**Exercise: comparing maximum atomic spin moment and maximum gap near the Fermi level across point defects in crystals that contain oxygen**

The values in the table are not measured but calculated: maximum atomic spin moment and maximum gap near the Fermi level for 7 point defects in crystals that contain oxygen, obtained with revTPSS in VASP. Before these calculations, the structures were relaxed with a different method, PBE.

| crystal | crystal structure | defect | max. spin moment of an atom (μB) | max. gap near the Fermi level (eV) |
|---|---|---|---|---|
| Mg5Zn2O7 | C2/m | Mg vacancy (site 3 of 3), cell of 41 atoms | 0.184 | 2.966 |
| SnO2 | P3_121 | 11.1% Ga | 0.203 | 1.855 |
| HfTiO4 | Pmma | Hf vacancy, cell of 23 atoms | 0.385 | 2.300 |
| LaYO3 | Cm | La vacancy, +4.5% biaxial strain in the (10-10) plane, cell of 29 atoms | 0.422 | 3.868 |
| LaHO | P4/nmm | 12.5% N | 0.483 | 1.831 |
| Mn2In2O7 | Fd-3m | Mn interstitial, cell of 45 atoms | 3.651 | 0.392 |
| TiMnO3 | R-3 | Mn-on-Ti antisite, cell of 40 atoms | 4.317 | 0.888 |

Here the maximum atomic spin moment and the maximum gap near the Fermi level tend to move in opposite directions. Not every pair follows this. Although the La vacancy in LaYO3 has a larger maximum atomic spin moment than SnO2 with 11.1% Ga (0.422 μB against 0.203 μB), its maximum gap near the Fermi level is larger (3.868 eV against 1.855 eV). The largest maximum gap near the Fermi level in the table is that of the La vacancy in LaYO3, at 3.868 eV. At the other end stands the Mn interstitial in Mn2In2O7, with 0.392 eV.